The table lists the Debye temperature, Young's modulus and volume per atom of 14 elemental crystals, calculated with SevenNet-l3i5 in SevenNet.

| crystal | elastic Debye temperature (K) | Young's modulus (GPa) | volume per atom (Å³) |
|---|---|---|---|
| Sr (fcc) | 138.45 | 16.56 | 54.790 |
| Ca (fcc) | 203.92 | 18.64 | 42.275 |
| Te (P3_121) | 104.19 | 17.17 | 35.416 |
| Sc (hcp) | 375.08 | 82.99 | 24.716 |
| Se (Pm-3m) | 157.26 | 28.74 | 22.611 |
| Si (diamond) | 557.22 | 123.06 | 20.421 |
| Ti (hcp) | 251.97 | 48.70 | 17.366 |
| W (bcc) | 290.78 | 248.18 | 16.216 |
| Tc (fcc) | 303.73 | 152.05 | 14.644 |
| Ir (fcc) | 324.03 | 329.91 | 14.557 |
| Ir (hcp) | 308.82 | 301.21 | 14.549 |
| Rh (fcc) | 401.79 | 271.82 | 14.240 |
| Fe (bcc) | 388.91 | 143.69 | 11.483 |
| Co (fcc) | 394.67 | 156.10 | 10.939 |

The calculations placed Si at the top of the range in Debye temperature, with 557.22 K, and Te at the bottom, with 104.19 K. The volume per atom tended to fall as the Debye temperature rose. The tendency did not hold for Si compared with Ir (hcp): with a higher Debye temperature (557.22 K against 308.82 K), Si had a larger volume per atom, 20.421 Å³ against 14.549 Å³.